Calculated values of distance to the site's neighbours, change in volume per atom and density of states near the Fermi level are given below for 16 point defects in crystals that contain strontium. All were obtained with PBEsol using VASP 6.6.1.

```
crystal    crystal structure                      defect  mean distance to neighbours (Å)  change in volume (%)  DOS within 0.4 eV of the Fermi level (states/eV per atom)
SrAg4Sb2                R-3m                    6.25% Cd                             3.14                  0.36                                                       0.18
BaSrNb2O6             P4/mmm                     16.7% N                             2.00                  0.12                                                       0.19
Sr2TiTaO6               I4/m  Nb-doped, cell of 40 atoms                             2.01                 −0.09                                                       0.21
SrCu4As2                R-3m   Y-doped, cell of 28 atoms                             3.20                 −2.48                                                       0.22
SrGa4                 I4/mmm                       5% Cd                             2.70                  0.92                                                       0.25
SrPtSi                 P2_13  La-doped, cell of 24 atoms                             3.61                 −0.64                                                       0.29
BaSrSi4                 P2/m  La-doped, cell of 24 atoms                             3.14                 −2.87                                                       0.33
SrCu2O3                 Cmmm                     8.33% N                             1.88                  0.27                                                       0.34
SrAl4                 I4/mmm   Y-doped, cell of 25 atoms                             3.43                 −2.18                                                       0.35
Sr2TiReO6              Fm-3m  Ca-doped, cell of 40 atoms                             2.75                 −0.41                                                       0.36
SrPd2            cubic Laves  Ag-doped, cell of 24 atoms                             2.76                  1.02                                                       0.45
Sr2N                    R-3m                     8.33% B                             2.75                  1.93                                                       0.45
SrAl2            cubic Laves                    12.5% Ba                             3.47                  0.90                                                       0.50
SrCaMg4               P6_3mc                    4.17% Cd                             3.06                 −0.87                                                       0.69
SrCd               CsCl type                    6.25% In                             3.45                 −0.14                                                       0.70
SrMn2As2               P-3m1  Al-doped, cell of 30 atoms                             2.46                  0.90                                                       0.82
```

The density of states near the Fermi level ranges from 0.18 states/eV per atom for SrAg4Sb2 with 6.25% Cd to 0.82 states/eV per atom for Al-doped SrMn2As2. The density of states near the Fermi level and the distance to the site's neighbours do not appear to be related in any clear way here.